This table collects calculated maximum gap near the Fermi level, change in volume per atom and distance to the site's neighbours for 9 gallium-doped crystals that contain germanium, obtained with PBE in GPAW 26.7.0.

\begin{tabular}{lrrrrr}
\hline
crystal & crystal structure & defect & max. gap near the Fermi level (eV) & change in volume (\%) & mean distance to neighbours (Å) \\
\hline
GeSiC2 & P-4m2 & Ga-doped, cell of 32 atoms & 1.44 & 0.5 & 2.047 \\
GeSnSe4 & I-4 & Ga-doped, +1.5\% biaxial strain in the (001) plane, cell of 30 atoms & 1.42 & -1.2 & 2.460 \\
GeSnC2 & P3m1 & Ga-doped, cell of 32 atoms & 1.38 & 0.2 & 2.102 \\
Si4GeC5 & P3m1 & Ga-doped, cell of 40 atoms & 1.31 & 0.3 & 2.020 \\
Ge2SnTeSe2 & P3m1 & Ga-doped, cell of 24 atoms & 0.38 & -2.2 & 2.808 \\
GeSn2Te2Se & P3m1 & Ga-doped, cell of 24 atoms & 0.29 & -2.1 & 3.134 \\
Si5Ge3 & Pm & Ga-doped, cell of 32 atoms & 0.27 & 0.7 & 2.445 \\
SiGe & Amm2 & Ga-doped, −1.2\% biaxial strain in the (100) plane, cell of 32 atoms & 0.25 & 0.2 & 2.440 \\
Si3Ge & P-3m1 & Ga-doped, cell of 32 atoms & 0.22 & 0.1 & 2.424 \\
\hline
\end{tabular}

Where the distance to the site's neighbours is larger, the change in volume per atom is usually smaller. Compare Ga-doped Si5Ge3 and Ga-doped GeSnC2: the distance to the site's neighbours is 2.445 Å for Ga-doped Si5Ge3 and 2.102 Å for Ga-doped GeSnC2, yet the change in volume per atom of Ga-doped Si5Ge3, 0.7 %, is larger than that of Ga-doped GeSnC2, 0.2 %.